### Volume per atom and minimum direct gap of crystals of space group Pnma

Calculated data: volume per atom and minimum direct gap of 12 crystals of space group Pnma. Method: PBE. Program: GPAW. Unlike the other columns, the mean atomic mass is derived from the formula.

| crystal | mean atomic mass (u) | volume per atom (Å³) | minimum direct gap (eV) |
|---|---|---|---|
| MgF2 | 20.77 | 10.90 | 6.12 |
| TaTlS3 | 96.30 | 24.44 | 0.61 |
| CdF2 | 50.14 | 12.90 | 2.84 |
| SiGe | 50.36 | 22.05 | 0.27 |
| KCdCl3 | 51.57 | 27.11 | 3.69 |
| PbF2 | 81.73 | 16.89 | 4.53 |
| BaSi2 | 64.50 | 29.50 | 0.89 |
| BaF2 | 58.44 | 18.72 | 6.93 |
| CaGeO3 | 32.14 | 10.83 | 2.10 |
| YF3 | 36.48 | 12.81 | 7.71 |
| P2Te3 | 88.95 | 28.28 | 0.46 |
| TiO2 | 26.62 | 17.06 | 3.19 |

- There is a tendency here. Crystals with a larger volume per atom usually have a higher mean atomic mass.
- SiGe goes against this: its volume per atom is larger than that of PbF2 (22.05 Å³ against 16.89 Å³), yet its mean atomic mass is lower (50.36 u against 81.73 u).
- BaSi2 and TaTlS3 also break the trend. BaSi2 has the larger volume per atom (29.50 Å³ against 24.44 Å³), but its mean atomic mass of 64.50 u is lower than the 96.30 u of TaTlS3.
- For PbF2 and TiO2, the volume per atom is close (16.89 Å³, 17.06 Å³). The mean atomic mass is 81.73 u for PbF2 and 26.62 u for TiO2.
- Volume per atom ranges from 10.83 Å³ for CaGeO3 to 29.50 Å³ for BaSi2.